Computed transverse speed of sound and formation energy for crystals of four elements

The values in the table are the transverse speed of sound and formation energy of 8 crystals of four elements, each calculated with PET-OMAD-S+D3(BJ) in UPET.

```
crystal	transverse speed of sound (km/s)	formation energy (eV/atom)
Al2GaInSb4 (P1)	2.226	-0.0209
MgZn2CdTe4 (Pm)	1.775	-0.3932
Mg3ZnCd4Te8 (I-4m2)	1.532	-0.4493
ScSbTe2Se (P2_1/m)	1.976	-0.7763
LiGaSeS (P2/c)	2.549	-0.9286
Mg3Zn2Cd3S8 (Pm)	2.208	-1.0172
YAl4GaN6 (Cm)	3.994	-1.3230
Y2ScAlN4 (P2/m)	4.711	-1.7628
```

At one end of the range was Al2GaInSb4, with a formation energy of −0.0209 eV/atom. At the other was Y2ScAlN4, with −1.7628 eV/atom. Crystals with a higher formation energy mostly had a lower transverse speed of sound. The tendency did not hold for Al2GaInSb4 and Mg3ZnCd4Te8. Although Al2GaInSb4 had the higher formation energy, −0.0209 eV/atom against −0.4493 eV/atom, its transverse speed of sound was higher (2.226 km/s against 1.532 km/s).